On the mean nearest-neighbour distance, bulk modulus, shear modulus and band gap of crystals of space group C222 that contain arsenic

Here we turn to 6 crystals of space group C222 that contain arsenic. Their mean nearest-neighbour distance, bulk modulus, shear modulus and band gap, as listed in the table, come from calculations with PBEsol performed in VASP.

```
crystal       mean nearest-neighbour distance (Å)  bulk modulus (GPa)  shear modulus (GPa)  band gap (eV)
Al2SbAs                                    2.5202               61.80                   33          1.045
Al6BiSbAs4                                 2.5157               62.71                   33          0.849
AlGaIn4As2P4                               2.4829               68.30                   34          0.636
Al4GaInAs6                                 2.4715               68.85                   37          1.143
Al6SbAs4P                                  2.4457               70.57                   38          1.075
B6SbAsP4                                   2.0011              150.77                  137          0.674
```

At the upper end of the mean nearest-neighbour distance values stands Al2SbAs with 2.5202 Å. The lower end is held by B6SbAsP4, with 2.0011 Å. Sorted by bulk modulus, the crystals fall in exactly the reverse order of that obtained by sorting them by mean nearest-neighbour distance.